Crystals that contain ruthenium compared by density of states near the Fermi level, Fermi velocity and c-axis Drude plasma energy

Unnamed-code calculations at the r2SCAN level gave the density of states near the Fermi level, Fermi velocity and c-axis Drude plasma energy of the 14 crystals that contain ruthenium listed here.

```
crystal   structure  DOS within 0.2 eV of the Fermi level (states/eV per atom)  mean Fermi velocity (×10⁵ m/s)  c-axis Drude plasma energy (eV)
CuRuMo2        P4mm                                                      0.943                           2.677                              4.2
RhRu         P4/nmm                                                      1.017                           5.701                              8.2
IrRu          P-3m1                                                      0.823                           5.574                              7.2
RuMo2        I4/mmm                                                      1.136                           4.313                              6.6
AgRu3        P4/mmm                                                      1.240                           3.789                              5.0
PtRu2     CdI2 type                                                      0.995                           5.433                              6.2
PdRuO2         R-3m                                                      0.801                           2.916                              1.4
Al2Ru        P4/mmm                                                      0.337                           8.709                              5.6
NbRuMo2      P4/mmm                                                      1.004                           3.941                              6.2
NiIrRu2        P3m1                                                      0.950                           4.125                              6.3
TiTaAlRu       P4mm                                                      1.067                           2.625                              2.8
IrRuSiGe       P4mm                                                      0.416                           5.558                              5.5
RuMoSiC        P3m1                                                      0.717                           3.130                              3.1
TaAlRhRu       P4mm                                                      0.551                           4.570                              5.2
```

C-axis Drude plasma energy and Fermi velocity mostly rise together here. RuMo2 runs against this: its c-axis Drude plasma energy is higher than that of Al2Ru (6.6 eV against 5.6 eV), but its Fermi velocity is lower (4.313 ×10⁵ m/s against 8.709 ×10⁵ m/s). For Al2Ru and IrRuSiGe, the c-axis Drude plasma energy is close (5.6 eV, 5.5 eV), while the Fermi velocity is not (8.709 ×10⁵ m/s, 5.558 ×10⁵ m/s). RhRu has the highest c-axis Drude plasma energy in the table (8.2 eV), and PdRuO2 has the lowest (1.4 eV).